The values in the table are not measured but calculated: volume per atom and density for 10 crystals that contain sulfur, obtained with PBE in VASP. The mean atomic mass is taken from the formula, not computed in the calculations.

```
crystal  structure  volume per atom (Å³)  mean atomic mass (u)  density (g/cm³)
Bi3Te2S      P-62m                  30.3                 152.4              8.3
Ga2TeS5         I4                  26.4                  53.4              3.4
W4S         P6/mmm                  24.4                 153.5             10.5
SnTeS4        P2/m                  24.4                  62.4              4.3
BaLi2S2     P2_1/m                  23.1                  43.1              3.1
Zr3S2        I-4m2                  21.8                  67.6              5.1
BeRhS3      P6/mmm                  19.5                  41.6              3.5
CaMg3S4     I4/mmm                  19.4                  30.2              2.6
LiPS3     P6_3/mmc                  19.2                  26.8              2.3
BeS        P-42_1c                  15.1                  20.5              2.3
```

On the whole, a larger volume per atom goes with a higher mean atomic mass in this table. A case that runs against it is Ga2TeS5, whose volume per atom of 26.4 Å³ exceeds the 21.8 Å³ of Zr3S2, while its mean atomic mass of 53.4 u is lower than the value for Zr3S2, 67.6 u. The largest volume per atom in the table is that of Bi3Te2S, at 30.3 Å³. At the other end stands BeS, with 15.1 Å³.